What follows are the calculated bulk modulus, Young's modulus, mean nearest-neighbour distance and formation energy of 16 crystals that contain oxygen. The method was PW91, and the program was SIESTA 5.4.2.

| crystal | bulk modulus (GPa) | Young's modulus (GPa) | mean nearest-neighbour distance (Å) | formation energy (eV/atom) |
|---|---|---|---|---|
| TaInO2 (P-6m2) | 104.04 | 139.10 | 2.21 | −1.917 |
| NaLiNb2O6 (R3) | 100.75 | 110.83 | 1.97 | −2.708 |
| Ba2SnPbO6 (P4/mmm) | 112.41 | 180.86 | 2.30 | −2.044 |
| Mg2ZnCdO4 (P4mm) | 136.97 | 178.67 | 2.12 | −1.989 |
| ZrGeO4 (Cmmm) | 195.28 | 251.80 | 1.98 | −2.436 |
| ScInO3 (R3c) | 159.86 | 177.31 | 2.09 | −2.606 |
| Li2TaNbO6 (R3) | 86.77 | 113.28 | 1.95 | −2.755 |
| RuWO4 (Cmmm) | 256.41 | 272.43 | 1.97 | −1.617 |
| AlInO3 (R3m) | 176.94 | 221.84 | 1.96 | −2.289 |
| ScAlO3 (R3c) | 179.53 | 256.07 | 1.93 | −3.334 |
| BaCaTi2O6 (P4mm) | 99.20 | 96.96 | 2.04 | −3.359 |
| ZnO (wurtzite) | 144.01 | 127.00 | 1.99 | −1.510 |
| AlInO3 (R-3c) | 182.35 | 242.67 | 1.97 | −2.269 |
| Ag2ReTcO8 (I-4) | 50.19 | 34.67 | 1.88 | −1.353 |
| LiNbO3 (R3c) | 101.74 | 110.55 | 1.94 | −2.680 |
| TiIrO4 (Cmmm) | 244.80 | 254.78 | 1.99 | −1.983 |

The Young's modulus and the bulk modulus mostly move together. A higher Young's modulus usually comes with a higher bulk modulus. Ba2SnPbO6 and ScInO3 break the pattern. The Young's modulus of Ba2SnPbO6, 180.86 GPa, is higher than the 177.31 GPa of ScInO3. Even so, its bulk modulus is lower: 112.41 GPa against 159.86 GPa. Among the crystals, 3 contain aluminium. Their mean Young's modulus is 240.19 GPa, compared with 157.56 GPa for the others.